**Formation energy, mean nearest-neighbour distance and elastic constant C44 across crystals of two elements**

For 9 crystals of two elements we now have formation energy, mean nearest-neighbour distance and elastic constant C44, calculated at the PBEsol level in ABINIT. They are all in the table.

```
crystal,formation energy (eV/atom),mean nearest-neighbour distance (Å),C44 (GPa)
HfC (rock salt),-1.024,2.30,176
ZrC (rock salt),-0.933,2.34,157
Hf4O (Pm-3m),-1.112,2.41,102
SiSn (P-6m2),0.135,2.48,26
MgSe (wurtzite),-1.217,2.57,15
In2Pd (antifluorite),-0.402,2.75,29
ZrRu (CsCl type),-0.642,2.80,68
RbH (rock salt),-0.188,2.96,8
PbSe (rock salt),-0.538,3.05,18
```

In most cases the crystal with the larger mean nearest-neighbour distance has the lower elastic constant C44. Compare ZrRu with SiSn: mean nearest-neighbour distance is 2.80 Å and 2.48 Å, elastic constant C44 is 68 GPa and 26 GPa. So ZrRu has the larger mean nearest-neighbour distance but the higher elastic constant C44. HfC comes out with the highest elastic constant C44, 176 GPa. The lowest elastic constant C44 belongs to RbH, at 8 GPa.